## A computational survey of minimum optical phonon frequency, volume per atom and band gap in crystals that contain sodium

I calculated the minimum optical phonon frequency, volume per atom and band gap of 14 crystals that contain sodium with PBEsol in VASP and list the results in the table below.

| crystal | min. optical phonon at Γ (cm⁻¹) | volume per atom (Å³) | band gap (eV) |
|---|---|---|---|
| Na2AlGaO4 (P-3m1) | -152.01 | 11.780 | 1.35 |
| NaGaO2 (P6_3/mmc) | -147.51 | 12.360 | 1.19 |
| Na6BiN (P-6m2) | -135.05 | 24.125 | 0.00 |
| NaHgSb (P6_3/mmc) | -56.66 | 28.591 | 0.00 |
| BaNaCeAsO6 (F-43m) | 37.09 | 13.437 | 1.75 |
| BaNa2IN (P4/mmm) | 48.41 | 25.954 | 0.00 |
| NaSr2AuO4 (P4/mmm) | 62.02 | 14.591 | 1.46 |
| NaAg2Sb (Heusler) | 71.34 | 19.976 | 0.00 |
| NaBiTeSe (R3m) | 76.07 | 29.150 | 1.13 |
| NaZn2 (cubic Laves) | 105.10 | 17.955 | 0.00 |
| Na2CaOF2 (P4/mmm) | 107.24 | 16.392 | 2.18 |
| NaCa (P4/mmm) | 123.80 | 38.155 | 0.00 |
| NaCaP (P-62m) | 130.68 | 22.226 | 1.28 |
| NaH (P6_3/mmc) | 145.04 | 16.255 | 3.09 |

Across the table, the volume per atom and the band gap broadly move in opposite directions. An exception is found for Na2CaOF2 and NaGaO2: the volume per atom of Na2CaOF2 is larger (16.392 Å³ against 12.360 Å³), yet its band gap is larger (2.18 eV against 1.19 eV). The table lists the computed phonon frequencies, with imaginary ones written as negative values. A structure with such a frequency is not stable in the form I considered.